Calculations with AM05 in SIESTA 5.4.2 give the Fermi velocity, formation energy and mean nearest-neighbour distance of the 11 crystals of four elements listed in the table below.

| crystal | mean Fermi velocity (×10⁵ m/s) | formation energy (eV/atom) | mean nearest-neighbour distance (Å) |
|---|---|---|---|
| InBSbAs (Pmm2) | 6.8 | 0.28 | 2.293 |
| GaBSbAs (P3m1) | 8.2 | 0.22 | 2.272 |
| AuSbAsI (R3m) | 5.9 | 0.10 | 2.854 |
| AuSbAsBr (R3m) | 5.3 | 0.05 | 2.789 |
| GeSnSbCl (Amm2) | 6.3 | −0.16 | 2.925 |
| SnPbSbCl (Amm2) | 7.1 | −0.27 | 3.017 |
| TaAlNiRu (P4mm) | 3.4 | −0.44 | 2.576 |
| NbWCN (P3m1) | 3.9 | −0.57 | 2.196 |
| NbMoCN (P3m1) | 3.4 | −0.61 | 2.191 |
| TiAlNiRu (P4mm) | 3.7 | −0.65 | 2.556 |
| TiNbCN (P3m1) | 3.3 | −0.96 | 2.182 |

- As a broad tendency, the crystals with the higher Fermi velocity are also those with the higher formation energy, but the tendency admits exceptions.
- One departure from the rule is found in SnPbSbCl, whose Fermi velocity of 7.1 ×10⁵ m/s is higher than the 5.9 ×10⁵ m/s of AuSbAsI, while its formation energy of −0.27 eV/atom is lower than the 0.10 eV/atom of AuSbAsI.
- Averaged over the 6 crystals that contain antimony, the Fermi velocity comes to 6.6 ×10⁵ m/s, compared with 3.5 ×10⁵ m/s for the rest.

A word of caution is in order: the calculations do not establish that each of these crystals can be made, and some of them exist only on paper.